For 8 crystals that contain bismuth, minimum direct gaps were computed with VASP 6.6.1 at the RPBE level and are collected below. The structures used here come from relaxations with PBEsol. Mean atomic masses follow directly from the chemical formulae and were not computed.

```
crystal     structure  minimum direct gap (eV)  mean atomic mass (u)
AlBiO3            R3c                    3.110                  56.8
BaSrBi4O12       P2/m                    1.574                  69.6
Bi2SO2         I4/mmm                    1.663                  96.4
Bi2SeO2        I4/mmm                    1.553                 105.8
Na2BiSbTe4       C2/m                    1.252                 110.9
K2BiSbTe4        C2/m                    1.393                 114.9
BaNaBi          P-62m                    0.457                 123.1
Tl2BiSbTe4       C2/m                    0.161                 156.2
```

Among all entries, AlBiO3 has the largest minimum direct gap at 3.110 eV, while Tl2BiSbTe4 has the smallest at 0.161 eV. Where the mean atomic mass is higher, the minimum direct gap is usually smaller. This does not hold for Bi2SO2 and BaSrBi4O12: Bi2SO2 has the higher mean atomic mass (96.4 u against 69.6 u), but its minimum direct gap is larger (1.663 eV against 1.574 eV).

These results do not establish that every crystal listed can be made, and some are known only from calculations.